### Density, formation energy and volume per atom of crystals of space group I4/mmm that contain arsenic

In the following table, 8 crystals of space group I4/mmm that contain arsenic are compared by their density, formation energy and volume per atom. These values come from calculations with MACE-MPA-0 in MACE 0.3.16.

```
crystal,density (g/cm³),formation energy (eV/atom),volume per atom (Å³)
La2As,6.819,-0.9940,28.6
Ca4As2O,3.325,-1.7568,23.3
BaRh2As2,7.333,-0.8290,22.3
AgAs2,6.559,0.2572,21.7
BaNi2As2,6.651,-0.6510,20.2
InCd2AsO2,6.805,-0.6607,18.2
SrFe2As2,6.434,-0.5370,18.0
As2SeO2,5.853,-0.5458,14.8
```

When the crystals are compared, those with a larger volume per atom usually show a lower formation energy, though there may be exceptions. AgAs2 departs from this tendency: its volume per atom is larger than that of InCd2AsO2 (21.7 Å³ against 18.2 Å³), yet its formation energy is higher (0.2572 eV/atom against -0.6607 eV/atom). La2As has the largest volume per atom in the table (28.6 Å³), while the smallest volume per atom belongs to As2SeO2 (14.8 Å³).